**Results for crystals that contain yttrium: densities**

The densities of 13 crystals that contain yttrium were obtained from PBEsol calculations performed with VASP and are collected in the table. The column for the mean atomic mass is given by the formula and does not depend on the calculations.

| crystal | structure | density (g/cm³) | mean atomic mass (u) |
|---|---|---|---|
| GdYPt2Sn2 | R3m | 10.2 | 145.62 |
| YIn3N4 | Cmmm | 7.8 | 61.17 |
| LaY2Cd3 | P-3m1 | 6.8 | 108.99 |
| LaYFe2O6 | I-42m | 6.7 | 43.55 |
| Y3Hf | Imm2 | 6.6 | 111.30 |
| YTe | rock salt | 6.4 | 108.25 |
| YGaH2Se2 | Pmm2 | 5.7 | 53.10 |
| Y3Sc2AlN6 | P3m1 | 5.3 | 38.97 |
| Y2Br3N | Ibam | 5.1 | 71.92 |
| Y3GeF5 | P-62m | 4.7 | 48.26 |
| YAl2N3 | P3m1 | 4.0 | 30.82 |
| YVAl6 | Cmcm | 3.8 | 37.72 |
| LuYMg6 | P4/mmm | 3.5 | 51.21 |

The density ranges from 3.5 g/cm³ for LuYMg6 to 10.2 g/cm³ for GdYPt2Sn2. A higher mean atomic mass is, in most cases, accompanied by a higher density. A departure from this tendency is seen for Y2Br3N and LaYFe2O6. Although the mean atomic mass of Y2Br3N (71.92 u) is higher than that of LaYFe2O6 (43.55 u), its density is lower, at 5.1 g/cm³ against 6.7 g/cm³. That Y2Br3N is less dense than LaYFe2O6 while having heavier atoms is accounted for by the volume per atom alone. It is 23.504 Å³ for Y2Br3N and 10.779 Å³ for LaYFe2O6, and density is the mean atomic mass divided by this volume. An exception is likewise recorded for Y3Hf relative to YIn3N4. The higher mean atomic mass belongs to Y3Hf, at 111.30 u against 61.17 u, yet a density of 6.6 g/cm³ is obtained for Y3Hf, which is lower than the 7.8 g/cm³ of YIn3N4. The lower density of Y3Hf compared with YIn3N4 is obtained despite its heavier atoms. The reason is the volume per atom, which is 27.998 Å³ for Y3Hf and 13.004 Å³ for YIn3N4. Density being mean atomic mass over volume per atom, the difference in volume decides the result. The mean density is 4.4 g/cm³ for the 3 crystals that contain aluminium and 6.3 g/cm³ for those that do not.